### Data on point defects in crystals that contain arsenic: outward shift of the neighbours and maximum shift of a host atom

The table below lists the outward shift of the neighbours and maximum shift of a host atom of 8 point defects in crystals that contain arsenic, all calculated with PET-OMat-S in UPET.

| crystal | crystal structure | defect | mean outward shift of neighbours (Å) | max. shift of a host atom (Å) |
|---|---|---|---|---|
| AlInAs2 | P-4m2 | In-on-Al antisite, cell of 32 atoms | 0.151 | 0.151 |
| Al2AsP | P-4m2 | As vacancy (site 2 of 2), cell of 23 atoms | −0.152 | 0.700 |
| Al3Ga2As3P2 | Cm | As vacancy (site 2 of 3), cell of 29 atoms | −0.169 | 0.330 |
| GaIn3AsP3 | R3m | As vacancy, cell of 31 atoms | −0.170 | 0.268 |
| In5As4P | R3m | P-on-In antisite (site 3 of 5), cell of 30 atoms | −0.171 | 0.183 |
| Ga5As4P | R3m | Ga vacancy (site 2 of 5), cell of 29 atoms | −0.183 | 0.193 |
| AlGa2As3 | Imm2 | Ga vacancy, cell of 29 atoms | −0.191 | 0.203 |
| Al3SbAs2 | P3m1 | As vacancy (site 1 of 4), cell of 35 atoms | −0.201 | 0.405 |

Within this set, knowing the outward shift of the neighbours of a crystal says little about its maximum shift of a host atom. Taken separately, the 3 crystals that contain indium average −0.063 Å in outward shift of the neighbours, and the rest average −0.179 Å.